**Calculated density of states near the Fermi level and substitution energy of antimony-doped crystals**

With CP2K, the density of states near the Fermi level and substitution energy were computed at the rev-vdW-DF2 level for 13 antimony-doped crystals, which are collected in the following table.

| crystal | crystal structure | defect | DOS within 0.4 eV of the Fermi level (states/eV per atom) | substitution energy (eV) |
|---|---|---|---|---|
| TaWTe4 | P-6m2 | Sb-doped, cell of 24 atoms | 0.617 | 1.84 |
| PtTeS | P-3m1 | Sb-doped, cell of 24 atoms | 0.448 | 0.07 |
| Pt3Pb | Cu3Au type | Sb-doped, cell of 32 atoms | 0.427 | -0.23 |
| SrAl2InAs | P3m1 | Sb-doped, cell of 30 atoms | 0.372 | 0.43 |
| HfSnTe2S2 | Imma | Sb-doped, cell of 24 atoms | 0.368 | 1.12 |
| NbWTe4 | P-6m2 | Sb-doped, cell of 24 atoms | 0.327 | 2.46 |
| TiSnSe2S2 | P2/m | Sb-doped, cell of 24 atoms | 0.324 | 0.31 |
| TiSn2Se5S | Cm | Sb-doped, cell of 27 atoms | 0.316 | 0.35 |
| TaMoS4 | P-6m2 | Sb-doped, cell of 24 atoms | 0.313 | 2.65 |
| TaSnSe4 | P-3m1 | Sb-doped, cell of 24 atoms | 0.245 | 1.29 |
| Pt2TeSeS2 | P3m1 | Sb-doped, cell of 24 atoms | 0.244 | 0.06 |
| Pt3Se4S2 | P3m1 | Sb-doped, cell of 36 atoms | 0.229 | 0.52 |
| GePb | zinc blende | Sb-doped, cell of 32 atoms | 0.201 | -0.13 |

When the crystals are ordered by substitution energy, the values of the density of states near the Fermi level show no clear trend. The highest density of states near the Fermi level in the table is found for Sb-doped TaWTe4 (0.617 states/eV per atom), the lowest for Sb-doped GePb (0.201 states/eV per atom).